Mean nearest-neighbour distance and density of states near the Fermi level of crystals that contain nickel, as calculated

What you see in the table are the mean nearest-neighbour distance and density of states near the Fermi level of 10 crystals that contain nickel, calculated with PBEsol using CP2K. We didn't compute the mean atomic mass. It is set by the formula of each crystal.

| crystal | mean atomic mass (u) | mean nearest-neighbour distance (Å) | DOS within 0.2 eV of the Fermi level (states/eV per atom) |
|---|---|---|---|
| NiCuPd4Sn2 (Pmmm) | 98 | 2.709 | 0.402 |
| Al5Ni3CuIr (P4mm) | 57 | 2.513 | 0.311 |
| NiIrSi2 (Pmn2_1) | 77 | 2.350 | 0.168 |
| CrCoNi2B4 (Pm) | 34 | 1.957 | 0.469 |
| Ni3PtSi2Ge2 (Amm2) | 72 | 2.397 | 0.291 |
| Ni2Si (P6_3/mmc) | 48 | 2.315 | 0.563 |
| NiCu3 (Cmmm) | 62 | 2.436 | 0.515 |
| In2Ni3Bi2 (C2/m) | 118 | 2.671 | 0.524 |
| CeNi2B2C (I4/mmm) | 49 | 1.867 | 0.909 |
| FeNi (P4/mmm) | 57 | 2.479 | 0.597 |

Roughly speaking, the crystals that have the higher mean atomic mass are also the ones with the larger mean nearest-neighbour distance, though there are exceptions. One pair that breaks the pattern is NiIrSi2 and Al5Ni3CuIr. The mean atomic mass of NiIrSi2 is 77 u and that of Al5Ni3CuIr is 57 u, yet the mean nearest-neighbour distance of NiIrSi2, 2.350 Å, is smaller than the 2.513 Å of Al5Ni3CuIr. If you scan the mean nearest-neighbour distance column, the top value belongs to NiCuPd4Sn2 with 2.709 Å and the bottom value to CeNi2B2C with 1.867 Å.